# Table of maximum atomic spin moment, maximum gap near the Fermi level, distance to the site's neighbours and change in volume per atom for silver-doped crystals

Each row of the table is one of 8 silver-doped crystals. The columns give the maximum atomic spin moment, maximum gap near the Fermi level, distance to the site's neighbours and change in volume per atom. All entries were obtained with PBEsol in VASP.

```
crystal  crystal structure                      defect  max. spin moment of an atom (μB)  max. gap near the Fermi level (eV)  mean distance to neighbours (Å)  change in volume (%)
SiO2                    C2  Ag-doped, cell of 24 atoms                             0.164                               3.452                            1.954                  -3.5
CaZnF4                Cmmm  Ag-doped, cell of 24 atoms                             0.540                               3.153                            2.210                  -0.5
Cs2HgS2               Pbam  Ag-doped, cell of 30 atoms                             0.200                               2.030                            2.274                  -0.7
Na3BiO4               P2/c  Ag-doped, cell of 32 atoms                             0.027                               1.887                            2.447                   0.8
CdHClO              P6_3mc  Ag-doped, cell of 32 atoms                             0.390                               1.499                            2.300                  -0.5
MgZnO2                C2/m  Ag-doped, cell of 36 atoms                             0.358                               1.121                            2.258                   1.8
MgZn2O3               P31m  Ag-doped, cell of 36 atoms                             0.280                               0.978                            2.201                   1.5
BaNiO3              P6_3mc  Ag-doped, cell of 30 atoms                             0.288                               0.364                            2.077                   2.8
```

The largest change in volume per atom in the table belongs to Ag-doped BaNiO3, with 2.8 %. The smallest belongs to Ag-doped SiO2, with -3.5 %. The change in volume per atom and the maximum gap near the Fermi level tend to move in opposite directions. This holds for most entries. Ag-doped CaZnF4 does not fit this pattern when set beside Ag-doped Cs2HgS2. Its change in volume per atom is larger, -0.5 % against -0.7 %. Its maximum gap near the Fermi level is larger, 3.153 eV against 2.030 eV.